Calculated maximum zone-centre phonon frequency without LO shift and shear modulus for crystals that contain sodium

The table below lists maximum zone-centre phonon frequency without LO shift and shear modulus for 15 crystals that contain sodium. All values are calculated, using r2SCAN in the unnamed plane-wave code.

| crystal | structure | max. phonon at Γ, no LO shift (cm⁻¹) | shear modulus (GPa) |
|---|---|---|---|
| Na4LiH5 | I4/mmm | 1128 | 23 |
| K3NaSe2O8 | P-3m1 | 929 | 21 |
| NaAuO | Cmme | 640 | 6 |
| Na3BiO4 | I-42m | 632 | 14 |
| Na3PSe2S2 | Fmm2 | 545 | 13 |
| Cs2NaMoF6 | Fm-3m | 505 | 22 |
| NaScZn4P4 | P2/m | 343 | 51 |
| Na4LiBr5 | I4/mmm | 241 | 14 |
| Na3Ag2Cl5 | Immm | 221 | 14 |
| NaZnGe | P4/nmm | 195 | 21 |
| Na2SrCdSb2 | Pmc2_1 | 191 | 16 |
| Na3CuBr4 | P-43m | 185 | 3 |
| NaAu2 | P6/mmm | 176 | 22 |
| NaIn2 | P6_3/mmc | 159 | 16 |
| NaAgTe | P4/nmm | 142 | 13 |

The shear modulus ranges from 3 GPa for Na3CuBr4 to 51 GPa for NaScZn4P4. I see no clear link between maximum zone-centre phonon frequency without LO shift and shear modulus in this table.